Effective electron mass and mean nearest-neighbour distance for sheets that contain gallium

For 11 sheets that contain gallium, the table gives the effective electron mass and mean nearest-neighbour distance, as calculated with r2SCAN in VASP 6.6.1.

| crystal | electron mass (mₑ) | mean nearest-neighbour distance (Å) |
|---|---|---|
| AlGaIn4Te3Se3 | 0.17 | 2.59 |
| Ga2TeSe | 0.17 | 2.50 |
| Ga2InTeSe2 | 0.18 | 2.54 |
| GaIn5Se6 | 0.19 | 2.60 |
| Ga6TeSe2S3 | 0.20 | 2.42 |
| Ga8Te2Se5S | 0.20 | 2.45 |
| Ga8TeSe5S2 | 0.23 | 2.42 |
| Ga4Se3S | 0.25 | 2.41 |
| GaTe | 0.28 | 2.55 |
| Ga2SeS | 0.35 | 2.40 |
| GaS | 0.51 | 2.33 |

Mean nearest-neighbour distance and effective electron mass mostly run opposite: a larger mean nearest-neighbour distance usually means a smaller effective electron mass. Counterexample: GaTe and Ga6TeSe2S3. Mean nearest-neighbour distance: 2.55 Å and 2.42 Å. Effective electron mass: 0.28 mₑ and 0.20 mₑ. So GaTe has the larger mean nearest-neighbour distance and yet the larger effective electron mass. Average effective electron mass of the 7 crystals that contain tellurium: 0.20 mₑ. Of the others: 0.33 mₑ.